The table lists the minimum direct gap, electron affinity and ionisation energy of 10 films that contain caesium, calculated with PBEsol in VASP 6.6.1.

| crystal | crystal structure | film | minimum direct gap (eV) | electron affinity (eV) | ionisation energy (eV) |
|---|---|---|---|---|---|
| CsRbCl2(110) | P4/mmm | 6.7 Å | 4.61 | 1.1 | 5.747 |
| Cs2HfCl6(111) | Fm-3m | 17.9 Å | 4.18 | 2.6 | 6.800 |
| Cs2RbI3(110) | I4/mmm | 15.1 Å | 3.88 | 1.6 | 5.501 |
| Cs3I2Br(100) | Cmmm | 9.4 Å | 3.28 | 1.5 | 4.771 |
| Cs2IF(100) | P4/mbm | 17.4 Å | 2.64 | 0.7 | 3.305 |
| CsInO2(11-20) | P6_3/mmc | 3.4 Å | 2.34 | 2.0 | 4.386 |
| CsAgCl2(001) | – | 14 Å, Ag at the surface | 2.31 | 4.9 | 7.030 |
| CsI3(010) | Pnma | 17.0 Å | 1.86 | 3.8 | 5.610 |
| Cs2NiF6(110) | Fm-3m | 12.5 Å | 1.41 | 6.0 | 7.398 |
| Cs2PtI2Br4(110) | – | 8 Å, I at the surface | 0.90 | 4.8 | 5.641 |

The ionisation energy ranges from 3.305 eV for Cs2IF(100) to 7.398 eV for Cs2NiF6(110). Crystals with a larger electron affinity tend to have a higher ionisation energy as well.

The trend does not hold for CsInO2(11-20) relative to CsRbCl2(110). The electron affinity is larger for CsInO2(11-20) (2.0 eV) than for CsRbCl2(110) (1.1 eV), while the ionisation energy is lower for CsInO2(11-20) (4.386 eV) than for CsRbCl2(110) (5.747 eV). A mean ionisation energy of 4.966 eV is found for the 5 crystals that contain iodine, compared with 6.272 eV for all others.